Listed below are 11 crystals of three elements with their entropy at 298 K, elastic constant C13, elastic constant C44 and longitudinal speed of sound, as computed with PBEsol in VASP.

| crystal | entropy at 298 K (J/(K·mol of atoms)) | C13 (GPa) | C44 (GPa) | longitudinal speed of sound (km/s) |
|---|---|---|---|---|
| CdHgS2 (R3m) | 40 | 44 | 14 | 3.6 |
| SrHCl (P4/nmm) | 26 | 31 | 28 | 4.6 |
| BPSe4 (I-4) | 31 | 28 | 33 | 3.6 |
| In3As2P (I-4m2) | 37 | 47 | 37 | 4.2 |
| Al3BSb4 (P-4m2) | 31 | 45 | 40 | 4.8 |
| InBP2 (P3m1) | 24 | 55 | 40 | 5.7 |
| SrNi2Ge2 (I4/mmm) | 36 | 56 | 42 | 4.5 |
| InSbTe2 (R-3m) | 50 | 32 | 43 | 3.3 |
| KNbS2 (P6_3/mmc) | 26 | 36 | 46 | 5.9 |
| Al2CuAg (R3m) | 33 | 76 | 51 | 5.2 |
| Zr2CN (R-3m) | 18 | 144 | 195 | 8.4 |

- Crystals with a higher entropy at 298 K generally have a lower longitudinal speed of sound.
- Contrary to this tendency, the longitudinal speed of sound of SrNi2Ge2 (4.5 km/s) is higher than that of BPSe4 (3.6 km/s), even though the entropy at 298 K of SrNi2Ge2 (36 J/(K·mol of atoms)) is higher than that of BPSe4 (31 J/(K·mol of atoms)).
- The longitudinal speed of sound ranges from 3.3 km/s for InSbTe2 to 8.4 km/s for Zr2CN.